## Sheets that contain oxygen compared by minimum direct gap, energy above the bulk and mean nearest-neighbour distance

The table lists the minimum direct gap, energy above the bulk and mean nearest-neighbour distance of 7 sheets that contain oxygen, calculated with LDA in SIESTA.

| crystal | form | minimum direct gap (eV) | energy above the bulk (J/m²) | mean nearest-neighbour distance (Å) |
|---|---|---|---|---|
| SnPb2O3 | single layer | 2.354 | 0.445 | 2.2385 |
| YIO | 3 layers | 3.574 | 0.180 | 2.5772 |
| MgPbO2 | 2 layers | 2.250 | 0.293 | 2.0857 |
| In2BrClO2 | single layer | 2.535 | 0.238 | 2.2883 |
| MgSn3O4 | 2 layers | 1.727 | 0.453 | 2.0991 |
| CdSn5O6 | 2 layers | 0.631 | 0.623 | 2.1818 |
| Sn3PbO4 | 2 layers | 1.716 | 0.595 | 2.2178 |

YIO has the largest minimum direct gap in the table, 3.574 eV. CdSn5O6 has the smallest minimum direct gap, 0.631 eV. Crystals with a larger minimum direct gap mostly have a lower energy above the bulk. SnPb2O3 and MgPbO2 go against it. Although the minimum direct gap of SnPb2O3 (2.354 eV) is larger than that of MgPbO2 (2.250 eV), its energy above the bulk (0.445 J/m²) is higher than the 0.293 J/m² of MgPbO2. The 4 crystals that contain tin have a mean minimum direct gap of 1.607 eV, the others one of 2.786 eV.